For 15 crystals of space group R-3m, we calculated the density and mean nearest-neighbour distance with PBE in the unnamed code, and the results are listed in the table. Do not confuse the mean atomic mass with the calculated values. It is taken from the formula.

| crystal | density (g/cm³) | mean nearest-neighbour distance (Å) | mean atomic mass (u) |
|---|---|---|---|
| Ag4PbSb2 | 8.866 | 2.936 | 126 |
| SrHfH6 | 6.705 | 2.014 | 34 |
| Ni3Au3Sn2 | 12.453 | 2.625 | 126 |
| Al2CuB6 | 3.933 | 1.952 | 20 |
| B13C2 | 2.441 | 1.639 | 11 |
| GeSnTe2 | 6.190 | 3.070 | 112 |
| LiBiS2 | 5.342 | 2.769 | 70 |
| CsTe2O6 | 5.447 | 2.111 | 54 |
| In2Pd3Ge | 9.533 | 2.662 | 104 |
| Nb4WSi5 | 6.875 | 2.548 | 70 |
| InAgO2 | 6.892 | 2.127 | 64 |
| NiCuSi4 | 4.544 | 2.380 | 39 |
| Au4Ru | 17.232 | 2.839 | 178 |
| W2SiC | 13.082 | 2.277 | 102 |
| MnCo | 8.989 | 2.452 | 57 |

As a rule, the crystals with a higher mean atomic mass also have a larger mean nearest-neighbour distance, though the rule is not strict. A counterexample is Ni3Au3Sn2, which has a higher mean atomic mass than LiBiS2 (126 u against 70 u) and still a mean nearest-neighbour distance that is smaller (2.625 Å against 2.769 Å). If we sort the table by mean nearest-neighbour distance, GeSnTe2 comes out on top with 3.070 Å and B13C2 at the bottom with 1.639 Å. As a rule, volumes from PBE are slightly larger than measured, so the densities are slightly underestimated.